## Volume per atom and bulk modulus of crystals of space group I4/mmm that contain silicon

For this exercise I calculated the volume per atom and bulk modulus of 18 crystals of space group I4/mmm that contain silicon with PBEsol, running VASP, and collected the results in the table below.

```
crystal,volume per atom (Å³),bulk modulus (GPa)
W2MoSi6,13.352,228.5
CrSi2,11.615,210.1
ZrRu2Si2,15.323,203.9
HfNi2Si2,13.227,191.6
Ni2Si,12.090,185.4
NbSi2,14.472,182.5
ZrPd2Si2,15.556,176.8
FeSiGe,13.082,164.0
YCo2Si2,14.210,159.1
ScNi2Si2,13.571,155.4
LuNi2Si2,14.112,153.6
LaRu2Si2,17.364,137.3
CaRh2Si2,16.348,134.5
LaCo2Si2,15.566,132.0
SrAg2Si2,19.558,84.1
Si2Sn,18.875,65.3
BaMg2Si2,23.217,53.3
BaAl2Si2,21.261,50.3
```

I see a tendency for bulk modulus and volume per atom to move in opposite directions, with some exceptions. Not every pair fits. The volume per atom of ZrRu2Si2 is larger than that of FeSiGe (15.323 Å³ against 13.082 Å³), although the bulk modulus of ZrRu2Si2 is higher (203.9 GPa against 164.0 GPa).